Calculated surface energy and work function for films with (10-10) faces

The table below lists surface energy and work function for 13 films with (10-10) faces, all calculated with PBEsol in GPAW.

| crystal | crystal structure | film | surface energy (J/m²) | work function (eV) |
|---|---|---|---|---|
| InAg3(10-10) | P-3m1 | 10.4 Å | 0.59 | 4.241 |
| CoSe(10-10) | NiAs type | 12.3 Å | 0.65 | 4.914 |
| CuAu3Sn4(10-10) | P-3m1 | 11.1 Å | 0.78 | 4.411 |
| Mg5In(10-10) | P-62m | 19.2 Å | 0.79 | 3.464 |
| Li2Mg3Au(10-10) | P-3m1 | 4.0 Å | 0.82 | 2.796 |
| In3Ag2(10-10) | P-3m1 | 4.1 Å | 0.84 | 4.033 |
| CoAg(10-10) | R-3m | 4.6 Å | 1.42 | 4.654 |
| Ni6Cu2AuSn3(10-10) | P-3m1 | 10.9 Å | 1.57 | 4.652 |
| LiNbS2(10-10) | P6_3/mmc | 11.5 Å | 1.61 | 4.628 |
| Hf(10-10) | hcp | 13.7 Å | 2.06 | 3.982 |
| Co2NiSi6(10-10) | P-3m1 | 6.5 Å | 2.12 | 4.912 |
| TiGaNi(10-10) | P-62m | 17.4 Å | 2.41 | 4.326 |
| Nb2CN(10-10) | P-3m1 | 5.2 Å | 2.59 | 3.546 |

Surface energy and work function look unrelated in this set, at least as far as we can tell from the table. For CuAu3Sn4(10-10) and Mg5In(10-10) the surface energy is close, 0.78 J/m² against 0.79 J/m². The work function is not: 4.411 eV against 3.464 eV.